### Results for crystals that contain fluorine: band gaps

I have now computed band gaps for 10 crystals that contain fluorine with PBE, running CP2K, and the results are collected in the following table. Mean atomic masses follow from the formulas alone. They are not output of the calculations.

```
crystal           mean atomic mass (u)  band gap (eV)
Cs2PdI2F4 (C2/m)                    78           0.63
KWN2F (P4/mmm)                      54           0.00
Zr2Ge2PF (P4mm)                     63           0.00
K2MgSnF6 (C2/m)                     34           3.09
LiTaF6 (R-3)                        38           6.40
ScTl3F6 (Fm-3m)                     77           3.21
RbTlSnF6 (P3m1)                     58           4.77
LiCuBrF (R3m)                       42           0.61
Nb2F (Fmmm)                         68           0.00
FeF2 (rutile)                       31           0.45
```

The mean atomic mass of Cs2PdI2F4, 78 u, is close to that of ScTl3F6, 77 u. The band gap is not, since I get 0.63 eV and 3.21 eV. I looked for a trend between mean atomic mass and band gap but found none that is clear in these data. Measured band gaps are usually larger than those calculated with PBE.